This table collects our MACE-MPA-0 results for the formation energy and density of 9 crystals that contain silver. We run all calculations in MACE.

\begin{tabular}{lrr}
\hline
crystal & formation energy (eV/atom) & density (g/cm³) \\
\hline
AgW2 (CdI2 type) & 0.548 & 16.0 \\
K3Ag3Bi2 (P-6m2) & 0.004 & 5.5 \\
Al5Ag (P4/mmm) & -0.009 & 4.0 \\
ScZrAg5Hg (Amm2) & -0.110 & 9.4 \\
Cr3Ag2TeSe4S2 (P3) & -0.331 & 6.3 \\
Ag2Pd7Sn3 (P3m1) & -0.377 & 10.6 \\
MgAg2SiS4 (P1) & -0.633 & 3.7 \\
ZnAg2SnO4 (P-3m1) & -0.885 & 6.6 \\
GaAgO2 (P6\_3/mmc) & -1.375 & 6.9 \\
\hline
\end{tabular}

The density is highest for AgW2, at 16.0 g/cm³, and lowest for MgAg2SiS4, at 3.7 g/cm³. No clear tendency connects formation energy and density in the table.